This table collects band gap, ionisation energy and surface energy for 6 films with (010) faces, all obtained from PBEsol calculations in GPAW.

| crystal | crystal structure | film | band gap (eV) | ionisation energy (eV) | surface energy (J/m²) |
|---|---|---|---|---|---|
| MgZn2O3(010) | Imm2 | 14.5 Å | 1.579 | 6.203 | 1.08 |
| ZrTiS4(010) | P2_1/m | 5.5 Å | 0.491 | 6.134 | 0.87 |
| HfWN2O2(010) | Pc | 10.1 Å | 2.082 | 7.214 | 0.57 |
| Pb5Te3Se2(010) | C2/m | 6.3 Å | 0.952 | 4.374 | 0.18 |
| KIO3(010) | P2_1/m | 9.6 Å | 3.366 | 6.443 | 0.18 |
| InI(010) | Cmcm | 18.7 Å | 1.115 | 4.534 | 0.14 |

- The band gap ranges from 0.491 eV for ZrTiS4(010) to 3.366 eV for KIO3(010).
- Crystals with a higher ionisation energy mostly have a larger band gap as well.
- One exception is ZrTiS4(010) against Pb5Te3Se2(010): ZrTiS4(010) has the higher ionisation energy (6.134 eV against 4.374 eV), yet its band gap is smaller (0.491 eV against 0.952 eV).
- Mean band gap: 2.342 eV for the 3 crystals that contain oxygen, 0.853 eV for the rest.